The density, mean nearest-neighbour distance and band gap shown for the following 14 crystals of space group I4mm that contain oxygen were obtained by calculation, with r2SCAN as the method and the unnamed code as the code. Mean atomic masses are derived from the formulas and are not outputs of the calculations.

<table>
<tr><th>crystal</th><th>density (g/cm³)</th><th>mean nearest-neighbour distance (Å)</th><th>band gap (eV)</th><th>mean atomic mass (u)</th></tr>
<tr><td>WSiO5</td><td>4.73</td><td>1.7115</td><td>2.10</td><td>41.70</td></tr>
<tr><td>WGeO5</td><td>4.99</td><td>1.8012</td><td>2.32</td><td>48.07</td></tr>
<tr><td>WSnO5</td><td>4.91</td><td>1.8521</td><td>2.66</td><td>54.65</td></tr>
<tr><td>HfMoO5</td><td>4.41</td><td>1.8551</td><td>1.35</td><td>50.63</td></tr>
<tr><td>HfWO5</td><td>5.47</td><td>1.8617</td><td>1.99</td><td>63.19</td></tr>
<tr><td>NbWO5</td><td>4.62</td><td>1.8678</td><td>0.00</td><td>50.96</td></tr>
<tr><td>ZrTiGe2O6</td><td>4.69</td><td>1.9447</td><td>1.89</td><td>38.03</td></tr>
<tr><td>SrMn2BiO6</td><td>7.19</td><td>2.0305</td><td>0.00</td><td>50.25</td></tr>
<tr><td>ZrTiPb2O6</td><td>7.94</td><td>2.0437</td><td>2.61</td><td>64.95</td></tr>
<tr><td>SrEuCuO4</td><td>6.92</td><td>2.0692</td><td>0.00</td><td>52.45</td></tr>
<tr><td>SrCdOsO4</td><td>8.15</td><td>2.0701</td><td>0.00</td><td>64.89</td></tr>
<tr><td>K2TaNbO6</td><td>5.80</td><td>2.1088</td><td>2.27</td><td>44.80</td></tr>
<tr><td>ZrSnPb2O6</td><td>8.46</td><td>2.1397</td><td>2.81</td><td>72.03</td></tr>
<tr><td>BaSrMoO4</td><td>6.18</td><td>2.1812</td><td>0.00</td><td>54.99</td></tr>
</table>

Across these entries, the band gap and the mean nearest-neighbour distance vary without an evident pattern between them. In the series WSiO5 2.10 eV, WGeO5 2.32 eV, WSnO5 2.66 eV, only one element changes, moving down its group, and the band gap rises at each step. On average, the band gap is 0.00 eV for the 4 crystals that contain strontium, and 2.00 eV for the rest.

Not all of these crystals have necessarily been made. Calculations like these cannot tell, and some exist only on paper.